**Band gaps of crystals of space group P2 that contain oxygen**

The band gaps of 8 crystals of space group P2 that contain oxygen in this table come from r2SCAN calculations in the unnamed code. All geometries come from an earlier relaxation with PBEsol. Mean atomic mass is fixed by the formula, so it is not a result of these calculations.

| crystal | band gap (eV) | mean atomic mass (u) |
|---|---|---|
| HfSiSnO6 | 4.064 | 47 |
| TiSi3Sn2O12 | 4.041 | 31 |
| Na6WGeO8 | 3.488 | 33 |
| Na6WSiO8 | 3.433 | 30 |
| Na6WSnO8 | 3.052 | 36 |
| SnSiO4 | 2.838 | 35 |
| Na6WPbO8 | 2.249 | 41 |
| HfTi2VO8 | 0.263 | 38 |

No clear trend links the mean atomic mass to the band gap in these crystals. Averaged over the 4 crystals that contain silicon, the band gap is 3.594 eV. The remaining crystals average 2.263 eV.